**Crystals of space group F-43m and their degree of spin polarisation near the Fermi level, mean nearest-neighbour distance, density of states near the Fermi level and maximum atomic spin moment**

We ran PBEsol calculations in VASP on 10 crystals of space group F-43m, and what you see in the table are the resulting degree of spin polarisation near the Fermi level, mean nearest-neighbour distance, density of states near the Fermi level and maximum atomic spin moment.

| crystal | degree of spin polarisation (%) | mean nearest-neighbour distance (Å) | DOS within 0.2 eV of the Fermi level (states/eV per atom) | max. spin moment of an atom (μB) |
|---|---|---|---|---|
| MnInFeCo | 25.84 | 2.563 | 1.28 | 2.6 |
| Fe2PtSn | 41.22 | 2.664 | 0.64 | 2.8 |
| SmScIr4 | 73.73 | 2.778 | 2.08 | 5.3 |
| KLaZrRuO6 | 69.57 | 2.136 | 0.27 | 1.4 |
| RbKVF6 | 100.00 | 2.089 | 0.84 | 1.0 |
| ErAg4Re | 70.95 | 2.816 | 1.43 | 2.5 |
| ErPt4Re | 46.21 | 2.751 | 1.61 | 2.7 |
| CoCuRePb | 15.07 | 2.667 | 0.87 | 1.2 |
| HfCoNiRu | 61.20 | 2.608 | 0.79 | 1.8 |
| MnGaNiPt | 28.99 | 2.577 | 0.62 | 3.5 |

If you sort by mean nearest-neighbour distance, you'll see that the density of states near the Fermi level mostly goes up along with it, so a larger mean nearest-neighbour distance tends to come with a higher density of states near the Fermi level. If you compare Fe2PtSn with MnInFeCo, it goes against the trend. Fe2PtSn has the larger mean nearest-neighbour distance (2.664 Å against 2.563 Å), and still its density of states near the Fermi level (0.64 states/eV per atom) is lower than that of MnInFeCo (1.28 states/eV per atom). The mean nearest-neighbour distance spans from 2.089 Å for RbKVF6 up to 2.816 Å for ErAg4Re.